For 7 crystals of space group Amm2 that contain oxygen, we calculated the band gaps with r2SCAN, using VASP. The results are collected in the table below. Before these calculations, the structures had been relaxed with PBEsol. The mean atomic mass is not a result of the calculations. It follows directly from the formula.

| crystal | mean atomic mass (u) | band gap (eV) |
|---|---|---|
| Ca3LaTaAl3O12 | 36 | 0.00 |
| Ba3LaTaAl3O12 | 50 | 0.00 |
| KLaHf2O6 | 63 | 4.12 |
| Ba2HfTiO6 | 60 | 3.23 |
| Sr3LaTaAl3O12 | 43 | 0.00 |
| TaGe2BiO6 | 63 | 2.53 |
| KNaTa2O6 | 52 | 2.68 |

As a rule, the band gap tends to be larger where the mean atomic mass is higher. Compare TaGe2BiO6 and Ba2HfTiO6: TaGe2BiO6 has a higher mean atomic mass, 63 u against 60 u, and still its band gap of 2.53 eV is smaller than the 3.23 eV of Ba2HfTiO6. The mean band gap is 0.00 eV among the 3 crystals that contain aluminium and 3.14 eV among all others.